We ran r2SCAN calculations in VASP for 9 crystals of space group I4/mcm, and the table shows the resulting band gaps on the k-point mesh. We started from structures that had been relaxed with PBE+U. A gap below 0.1 eV counts as zero. Unlike the other columns, the mean atomic mass is worked out from the formula alone.

| crystal | mean atomic mass (u) | gap on the k-point mesh (eV) |
|---|---|---|
| Sr3CrO4F | 44.2 | 1.20 |
| Ca3FeO4F | 28.8 | 2.45 |
| BaCo2B2O6 | 33.9 | 1.32 |
| CoNiF4 | 32.3 | 1.72 |
| CdNiF4 | 41.2 | 2.20 |
| MnInF4 | 41.0 | 0.00 |
| Na4CoCuF8 | 26.2 | 0.15 |
| BaSr2CrO5 | 49.4 | 1.22 |
| Ca3CoO4F | 29.1 | 0.82 |

We see no clear connection between mean atomic mass and band gap on the k-point mesh across these crystals. The band gap on the k-point mesh spans from 0.00 eV for MnInF4 up to 2.45 eV for Ca3FeO4F. Although CdNiF4 and MnInF4 match closely in mean atomic mass, at 41.2 u and 41.0 u, they differ clearly in band gap on the k-point mesh, at 2.20 eV and 0.00 eV.